Volume per atom, maximum zone-centre phonon frequency without LO shift, minimum direct gap and minimum optical phonon frequency for a set of crystals that contain zinc

In this exercise we work with 12 crystals that contain zinc, whose volume per atom, maximum zone-centre phonon frequency without LO shift, minimum direct gap and minimum optical phonon frequency were computed at the PBEsol+D3 level in SIESTA.

```
crystal,volume per atom (Å³),"max. phonon at Γ, no LO shift (cm⁻¹)",minimum direct gap (eV),min. optical phonon at Γ (cm⁻¹)
ZnSnSe2 (R3m),25.89,252.3,0.4,35.92
Zn6Te3SeS2 (P31m),23.92,328.4,0.4,36.23
Zn2TeSe (P3m1),25.25,234.7,0.6,39.72
Zn2TeSe (Pmn2_1),25.06,237.3,1.0,26.30
ZnIn2SnO6 (R3),12.11,608.0,1.1,122.49
ZnCd3SeS3 (R3m),23.20,321.7,1.3,43.60
Mg2ZnCdO4 (Pm),12.74,592.6,1.4,64.24
Mg2Zn3O5 (R3m),11.77,650.6,1.5,55.82
CdZnS2 (R3m),21.59,343.6,1.5,53.16
ZnSe (wurtzite),22.40,238.9,1.5,43.92
ZnS (P6_3mc),19.07,363.8,2.5,47.10
ZnCdF4 (Cmmm),13.25,503.6,3.2,-66.81
```

The volume per atom ranges from 11.77 Å³ for Mg2Zn3O5 up to 25.89 Å³ for ZnSnSe2. If the rows are compared pairwise, the one with the larger volume per atom usually has the lower maximum zone-centre phonon frequency without LO shift. Against the tendency, ZnSnSe2 combines a larger volume per atom than Zn2TeSe (Pmn2_1) (25.89 Å³ against 25.06 Å³) with a maximum zone-centre phonon frequency without LO shift that is higher (252.3 cm⁻¹ against 237.3 cm⁻¹). If only the 3 crystals that contain oxygen are taken, the mean volume per atom is 12.21 Å³. Without them it is 22.18 Å³.

Any negative value in this table marks an imaginary phonon frequency. From it we conclude that the structure, as given, is not stable.